### Crystals that contain oxygen compared by minimum direct gaps

Below are calculated values of minimum direct gaps for 15 crystals that contain oxygen. The calculations used PBE+D3(BJ) in VASP 6.6.1. Structures were relaxed beforehand with PBEsol. The column of mean atomic mass comes from the formula, not from the calculations.

\begin{tabular}{lrr}
\hline
crystal & minimum direct gap (eV) & mean atomic mass (u) \\
\hline
La2SO2 (P-3m1) & 3.284 & 68.4 \\
BaSrZn2S2O2 (Amm2) & 2.494 & 56.5 \\
BiPO4 (P2\_1/c) & 4.033 & 50.7 \\
ZnO (rock salt) & 2.320 & 40.7 \\
Li12Au4SO11 (Amm2) & 1.715 & 38.5 \\
GeO2 (P3\_221) & 3.266 & 34.9 \\
MgZnO2 (Cm) & 1.972 & 30.4 \\
MgZnO2 (P4/mmm) & 2.918 & 30.4 \\
SiGeO4 (C2) & 4.292 & 27.5 \\
Al4SnO8 (C2/m) & 3.670 & 27.3 \\
Si3GeO8 (C2) & 4.624 & 23.7 \\
SiO2 (P3\_221) & 6.126 & 20.0 \\
SiO2 (P4\_12\_12) & 5.616 & 20.0 \\
SiO2 (C222\_1) & 5.630 & 20.0 \\
BeO (P4\_2/mnm) & 7.297 & 12.5 \\
\hline
\end{tabular}

In this table, the mean atomic mass tends to be lower where the minimum direct gap is larger. La2SO2 has a larger minimum direct gap than MgZnO2 (Cm), at 3.284 eV against 1.972 eV. Yet its mean atomic mass is higher, at 68.4 u against 30.4 u. La2SO2 and GeO2 match closely in minimum direct gap (3.284 eV, 3.266 eV). Their mean atomic mass values of 68.4 u and 34.9 u do not.